# The mean nearest-neighbour distance, density of states near the Fermi level and work function of films with (110) faces that contain gallium

Below are 6 films with (110) faces that contain gallium with their mean nearest-neighbour distance, density of states near the Fermi level and work function, each calculated with PBE using VASP 6.6.1.

```
crystal	crystal structure	film	mean nearest-neighbour distance (Å)	DOS within 0.2 eV of the Fermi level (states/eV per atom)	work function (eV)
TiGa2Co3(110)	–	12 Å, Ti at the surface	2.468	0.831	4.621
ScGa(110)	CsCl type	9.5 Å	2.901	0.803	3.725
TiGaCo2(110)	–	8 Å, Ga at the surface	2.474	0.696	4.693
Zn2GaNi3(110)	P4/mmm	3.9 Å	2.444	0.657	4.471
LiGa2Ru(110)	–	11 Å, Ga at the surface	2.578	0.465	4.206
GaBi(110)	zinc blende	6.8 Å	2.787	0.137	4.212
```

In general, crystals with a larger work function have a smaller mean nearest-neighbour distance, although the relation is only approximate. One exception is TiGaCo2(110), with a work function of 4.693 eV and a mean nearest-neighbour distance of 2.474 Å, compared with Zn2GaNi3(110), with a work function of 4.471 eV and a mean nearest-neighbour distance of 2.444 Å. Its work function is larger, but its mean nearest-neighbour distance is larger. The work function spans from 3.725 eV for ScGa(110) to 4.693 eV for TiGaCo2(110).